## Crystals of two elements: bulk modulus and density

We calculated the bulk modulus and density of 14 crystals of two elements with PBEsol, using SIESTA, and collected the results in the table below. The mean atomic mass needs no calculation of this kind, since the formula fixes it.

| crystal | bulk modulus (GPa) | density (g/cm³) | mean atomic mass (u) |
|---|---|---|---|
| NbN (zinc blende) | 248.4 | 6.698 | 53.46 |
| MnRh (CsCl type) | 212.2 | 9.771 | 78.92 |
| HfC (zinc blende) | 171.0 | 10.136 | 95.25 |
| MoO3 (P4/nmm) | 130.9 | 4.259 | 35.99 |
| LiAu3 (Cu3Au type) | 129.6 | 15.602 | 149.46 |
| CuS (zinc blende) | 93.3 | 4.628 | 47.80 |
| Si9Sn (I-4m2) | 85.9 | 2.865 | 37.15 |
| LaAs (P6_3/mmc) | 57.8 | 5.078 | 106.92 |
| Mg2Si (antifluorite) | 57.5 | 1.988 | 25.56 |
| YTl3 (Cu3Au type) | 57.1 | 11.354 | 175.51 |
| GaSb (wurtzite) | 49.8 | 5.465 | 95.74 |
| Mg2Bi (P6/mmm) | 40.2 | 5.488 | 85.86 |
| LiMg2 (P-6m2) | 30.3 | 1.443 | 18.52 |
| KSn2 (cubic Laves) | 29.2 | 4.954 | 92.17 |

For the density, the range runs from 1.443 g/cm³ for LiMg2 up to 15.602 g/cm³ for LiAu3. There is a tendency for a higher density to come with a higher mean atomic mass, with some exceptions.

The trend does not hold for MnRh and LaAs. The density is 9.771 g/cm³ for MnRh and 5.078 g/cm³ for LaAs, while the mean atomic mass is 78.92 u for MnRh, which is lower than the 106.92 u of LaAs. Although the atoms in LaAs are heavier than those in MnRh, LaAs is less dense, because each atom occupies more volume: 35.0 Å³ compared with 13.4 Å³. A further exception shows up for NbN and KSn2. With 6.698 g/cm³ against 4.954 g/cm³, NbN has the higher density of the two, while its mean atomic mass (53.46 u) is lower than that of KSn2 (92.17 u). KSn2 is the less dense of the two even though its atoms are heavier. The reason is that they take up more room, with a volume per atom of 30.9 Å³ against 13.3 Å³ for NbN. On average, the density is 2.973 g/cm³ for the 3 crystals that contain magnesium and 7.346 g/cm³ for all others.